# Point defects in crystals that contain carbon and their calculated density of states near the Fermi level, defect formation energy and outward shift of the neighbours

Calculations with the unnamed code at the PBEsol level yielded the density of states near the Fermi level, defect formation energy and outward shift of the neighbours reported below for 8 point defects in crystals that contain carbon.

<table>
<tr><th>crystal</th><th>crystal structure</th><th>defect</th><th>DOS within 0.4 eV of the Fermi level (states/eV per atom)</th><th>defect formation energy (eV)</th><th>mean outward shift of neighbours (Å)</th></tr>
<tr><td>NbWCN</td><td>Pmm2</td><td>C vacancy, cell of 31 atoms</td><td>0.2</td><td>2.9</td><td>0.009</td></tr>
<tr><td>Si3Ge7C4</td><td>R3m</td><td>Ge-on-Si antisite (next to 3 Ge and 1 Si), cell of 42 atoms</td><td>0.2</td><td>0.2</td><td>0.042</td></tr>
<tr><td>HfNbC2</td><td>P4/mmm</td><td>Nb-on-Hf antisite, cell of 32 atoms</td><td>0.3</td><td>0.7</td><td>-0.019</td></tr>
<tr><td>Zr3NbC2N2</td><td>R-3m</td><td>Zr-on-Nb antisite, cell of 32 atoms</td><td>0.3</td><td>-0.5</td><td>0.038</td></tr>
<tr><td>Zr2Ta5C7</td><td>C2/m</td><td>Zr vacancy, cell of 27 atoms</td><td>0.2</td><td>5.8</td><td>0.015</td></tr>
<tr><td>Zr2Al4C5</td><td>R-3m</td><td>Al-on-Zr antisite, cell of 44 atoms</td><td>0.2</td><td>3.6</td><td>-0.023</td></tr>
<tr><td>Nb2Si3C5</td><td>Imm2</td><td>C vacancy (site 2 of 3), cell of 29 atoms</td><td>0.4</td><td>0.4</td><td>-0.149</td></tr>
<tr><td>NbSi3C4</td><td>P3m1</td><td>Si vacancy (site 3 of 3), cell of 31 atoms</td><td>0.3</td><td>6.2</td><td>0.295</td></tr>
</table>

The outward shift of the neighbours is largest for the Si vacancy in NbSi3C4 (0.295 Å) and smallest for the C vacancy in Nb2Si3C5 (-0.149 Å). Comparing the outward shift of the neighbours with the density of states near the Fermi level, we find no clear trend in this table.